### Films that contain nitrogen: calculated ionisation energy, electron affinity and minimum direct gap

We calculated ionisation energy, electron affinity and minimum direct gap for 9 films that contain nitrogen. The method was SCAN, and the program was VASP. The crystal structures were relaxed beforehand with PBEsol.

| crystal | crystal structure | film | ionisation energy (eV) | electron affinity (eV) | minimum direct gap (eV) |
|---|---|---|---|---|---|
| LaY2N3(001) | – | 15 Å, La at the surface | 2.0 | 1.5 | 0.597 |
| AlN(10-10) | wurtzite | 16.2 Å | 5.9 | 2.7 | 3.307 |
| Sc3AlN4(11-20) | R-3m | 7.8 Å | 3.5 | 2.9 | 0.528 |
| Sc2AlGaN4(110) | P4/mmm | 8.7 Å | 3.9 | 3.1 | 0.766 |
| GeSnN2(010) | Ima2 | 7.7 Å | 4.9 | 3.4 | 2.012 |
| Si3N4(0001) | P6_3/m | 5.8 Å | 6.5 | 3.8 | 2.655 |
| AlGaIn2N4(11-20) | R3m | 6.7 Å | 5.6 | 4.4 | 1.187 |
| GaIn3N4(010) | Cm | 6.9 Å | 5.6 | 4.7 | 0.956 |
| Ge3N4(0001) | P6_3/m | 7.7 Å | 6.2 | 5.1 | 1.092 |

AlN(10-10) has the largest minimum direct gap in the table, at 3.307 eV. Sc3AlN4(11-20) has the smallest, at 0.528 eV. Crystals with a higher ionisation energy mostly have a larger minimum direct gap as well. Ge3N4(0001) and GeSnN2(010) go against the tendency. The ionisation energy is higher for Ge3N4(0001), at 6.2 eV against 4.9 eV. Its minimum direct gap is still smaller, at 1.092 eV against 2.012 eV.